Each row gives lattice parameter a and lattice thermal conductivity at 300 K for one of 7 crystals of space group Fm-3m that contain oxygen. The numbers were calculated with r2SCAN, using the unnamed plane-wave code.

```json
[
  {"crystal": "Ba2HfTiO6", "a (Å)": 8.1642, "lattice thermal conductivity at 300 K (W/(m K))": 8},
  {"crystal": "Sr6SnO8", "a (Å)": 10.1350, "lattice thermal conductivity at 300 K (W/(m K))": 6},
  {"crystal": "Ba2TaAlO6", "a (Å)": 7.9737, "lattice thermal conductivity at 300 K (W/(m K))": 9},
  {"crystal": "Sr6HfO8", "a (Å)": 10.1325, "lattice thermal conductivity at 300 K (W/(m K))": 5},
  {"crystal": "Sr6TiO8", "a (Å)": 10.0244, "lattice thermal conductivity at 300 K (W/(m K))": 4},
  {"crystal": "Ba2TiSnO6", "a (Å)": 8.1237, "lattice thermal conductivity at 300 K (W/(m K))": 8},
  {"crystal": "Sr6ZrO8", "a (Å)": 10.1454, "lattice thermal conductivity at 300 K (W/(m K))": 5}
]
```

The lattice thermal conductivity at 300 K ranges from 4 W/(m K) for Sr6TiO8 to 9 W/(m K) for Ba2TaAlO6. The lattice parameter a and the lattice thermal conductivity at 300 K tend to move in opposite directions. Sr6SnO8 and Sr6TiO8 go against this tendency. Sr6SnO8 has the larger lattice parameter a (10.1350 Å against 10.0244 Å), but its lattice thermal conductivity at 300 K is higher (6 W/(m K) against 4 W/(m K)). Among the entries, 4 contain strontium. Their lattice thermal conductivity at 300 K averages 5 W/(m K), while the other crystals average 8 W/(m K).